**Minimum direct gap and ionisation energy of films that contain cadmium**

I calculated minimum direct gap and ionisation energy for 16 films that contain cadmium with HSE06@PBE, using GPAW 26.7.0. The results are collected in the table below. All structures used here had first been relaxed with PBE.

| crystal | crystal structure | film | minimum direct gap (eV) | ionisation energy (eV) |
|---|---|---|---|---|
| Li4CdP2(11-20) | R-3m | 6.6 Å | 1.741 | 4.70 |
| CdPbTeSe(11-20) | R3m | 6.5 Å | 2.407 | 5.39 |
| ZnCdHgTe3(010) | – | 9 Å, Te at the surface | 1.720 | 5.55 |
| Cd3TeSeS(010) | Imm2 | 4.4 Å | 2.347 | 5.90 |
| Cd3TeSe2(11-20) | P3m1 | 6.7 Å | 2.101 | 6.03 |
| CdHgSeS(11-20) | – | 8 Å, Se at the surface | 1.761 | 6.10 |
| ZnCd3Te2Se2(010) | Cm | 4.4 Å | 2.716 | 6.10 |
| MgCdTe2(11-20) | P3m1 | 9.3 Å | 2.673 | 6.11 |
| ZnCd2SeS2(010) | Imm2 | 6.2 Å | 2.389 | 6.30 |
| Zn3CdO4(10-10) | – | 11 Å, Cd at the surface | 1.984 | 6.52 |
| Cd5SeS4(11-20) | R3m | 4.2 Å | 2.904 | 6.59 |
| CdHgS2(11-20) | P3m1 | 6.3 Å | 2.481 | 6.59 |
| Zn2CdS3(100) | I-4m2 | 5.9 Å | 2.989 | 6.62 |
| MgZn3Cd2O6(10-10) | – | 10 Å, Cd at the surface | 2.610 | 7.17 |
| HfCdO3(001) | C2/m | 21.2 Å | 3.979 | 7.31 |
| CdMoSnO6(11-20) | P312 | 5.3 Å | 4.144 | 8.80 |

On the whole, a higher ionisation energy goes with a larger minimum direct gap in this table. CdHgSeS(11-20) and CdPbTeSe(11-20) are an exception. CdHgSeS(11-20) has the higher ionisation energy (6.10 eV against 5.39 eV). Yet its minimum direct gap is smaller, at 1.761 eV against 2.407 eV. Likewise, Zn3CdO4(10-10) does not follow the tendency when compared with ZnCd3Te2Se2(010). With 6.52 eV it has the higher ionisation energy (against 6.10 eV for ZnCd3Te2Se2(010)), while its minimum direct gap is smaller than that of ZnCd3Te2Se2(010), at 1.984 eV versus 2.716 eV.